This table records the longitudinal speed of sound, minimum optical phonon frequency and bulk modulus obtained for 11 crystals that contain antimony. All values were calculated with PET-OMat-S+D3(BJ) in UPET.

| crystal | structure | longitudinal speed of sound (km/s) | min. optical phonon at Γ (cm⁻¹) | bulk modulus (GPa) |
|---|---|---|---|---|
| AlGa2In3Sb6 | P3m1 | 3.639 | 19 | 44.3 |
| Al2Ga5InSb8 | Cm | 4.035 | 27 | 50.1 |
| Ga2In2Sb3As | Cm | 3.801 | 32 | 48.3 |
| GaIn2SbAs2 | Cm | 3.942 | 42 | 51.8 |
| B4Sb2AsP | I-42m | 6.810 | 165 | 119.2 |
| Al3SbAsP | Cm | 5.744 | 50 | 69.8 |
| GaIn4Sb3As2 | Cm | 3.721 | 34 | 47.3 |
| Ga3BSbAs3 | Cm | 4.718 | 39 | 70.2 |
| In5Sb2As3 | C2 | 3.742 | 49 | 48.5 |
| Ga4In3Sb7 | R3m | 3.583 | 20 | 43.4 |
| Bi3SbTe5Se | Cm | 2.835 | 33 | 36.2 |

A higher longitudinal speed of sound generally went together with a higher bulk modulus. Al2Ga5InSb8 was an exception when compared with GaIn2SbAs2. Its longitudinal speed of sound was higher, 4.035 km/s against 3.942 km/s, and yet its bulk modulus was lower, 50.1 GPa against 51.8 GPa. The calculated bulk modulus was highest for B4Sb2AsP (119.2 GPa) and lowest for Bi3SbTe5Se (36.2 GPa). The 7 crystals that contain indium had a mean bulk modulus of 47.7 GPa, the others one of 73.8 GPa.